For 8 crystals that contain selenium, the table gives the volume per atom and maximum zone-centre phonon frequency without LO shift that GPAW yields at the PBE+D3(BJ) level.

| crystal | structure | volume per atom (Å³) | max. phonon at Γ, no LO shift (cm⁻¹) |
|---|---|---|---|
| Li2Be2SeC | P4mm | 10.7 | 688.8 |
| NbGaSe2S2 | Pm | 21.5 | 348.0 |
| MoSe2 | R3m | 19.6 | 346.8 |
| TaInSe2S2 | Pm | 23.3 | 328.0 |
| In2SeS | C2/m | 24.3 | 265.3 |
| In2SeS | R3m | 27.5 | 263.3 |
| In4Se3S | P3m1 | 28.3 | 259.7 |
| InSbSe3 | R3m | 25.6 | 204.3 |

A larger volume per atom tends to go with a lower maximum zone-centre phonon frequency without LO shift in this set. One exception involves NbGaSe2S2 and MoSe2. The volume per atom of NbGaSe2S2 is larger (21.5 Å³ against 19.6 Å³), but its maximum zone-centre phonon frequency without LO shift is higher (348.0 cm⁻¹ against 346.8 cm⁻¹). For the 5 crystals that contain indium, the mean volume per atom is 25.8 Å³, while the remaining crystals average 17.3 Å³.